## Maximum atomic spin moment, band gap, formation energy and mean nearest-neighbour distance across crystals of space group I4/m that contain oxygen

Below are the maximum atomic spin moment, band gap, formation energy and mean nearest-neighbour distance of 7 crystals of space group I4/m that contain oxygen, each calculated with PBEsol using VASP 6.6.1.

| crystal | max. spin moment of an atom (μB) | band gap (eV) | formation energy (eV/atom) | mean nearest-neighbour distance (Å) |
|---|---|---|---|---|
| VO2 | 1.0 | 0.00 | -2.42 | 1.8430 |
| Sr2NiSO6 | 1.5 | 0.00 | -1.80 | 1.9036 |
| Sr2NiSeO6 | 1.5 | 0.00 | -1.75 | 2.0015 |
| Sr2NiTeO6 | 1.5 | 0.19 | -1.95 | 2.0765 |
| CuWPb2O6 | 0.5 | 0.00 | -1.48 | 2.0767 |
| Sr2CoTeO6 | 2.5 | 0.00 | -1.95 | 2.0866 |
| Sr2NbRuO6 | 0.7 | 0.00 | -2.56 | 2.1107 |

I find the highest formation energy for CuWPb2O6 (-1.48 eV/atom) and the lowest for Sr2NbRuO6 (-2.56 eV/atom). Across this table, knowing the formation energy says little about the mean nearest-neighbour distance.

I cannot tell from these calculations whether all the crystals listed can be made. Some of them exist only on paper.